This table collects LAK results for the formation energy, elastic constant C44 and mean nearest-neighbour distance of 9 crystals that contain aluminium. I performed the calculations with VASP 6.6.1.

| crystal | formation energy (eV/atom) | C44 (GPa) | mean nearest-neighbour distance (Å) |
|---|---|---|---|
| Al3Sb2As (P3m1) | -0.314 | 33.28 | 2.596 |
| Al2InAsP2 (P3m1) | -0.567 | 40.84 | 2.449 |
| AlSb (zinc blende) | -0.247 | 42.35 | 2.714 |
| AlP (wurtzite) | -0.753 | 45.72 | 2.378 |
| AlInAs2 (P-4m2) | -0.501 | 47.18 | 2.546 |
| Al3As2P (I-4m2) | -0.636 | 63.85 | 2.438 |
| AlP (zinc blende) | -0.762 | 72.38 | 2.380 |
| YScAlN3 (P3m1) | -1.595 | 126.44 | 2.234 |
| AlNi (CsCl type) | -0.615 | 141.54 | 2.505 |

As a rule, though not without exceptions, the crystals with a higher formation energy are those whose elastic constant C44 is lower. An exception: AlNi has a higher formation energy than AlP (wurtzite) (-0.615 eV/atom against -0.753 eV/atom), yet its elastic constant C44 of 141.54 GPa is higher than the 45.72 GPa of AlP (wurtzite). Averaged over the 4 crystals that contain arsenic, the elastic constant C44 is 46.29 GPa. The remaining crystals average 85.69 GPa.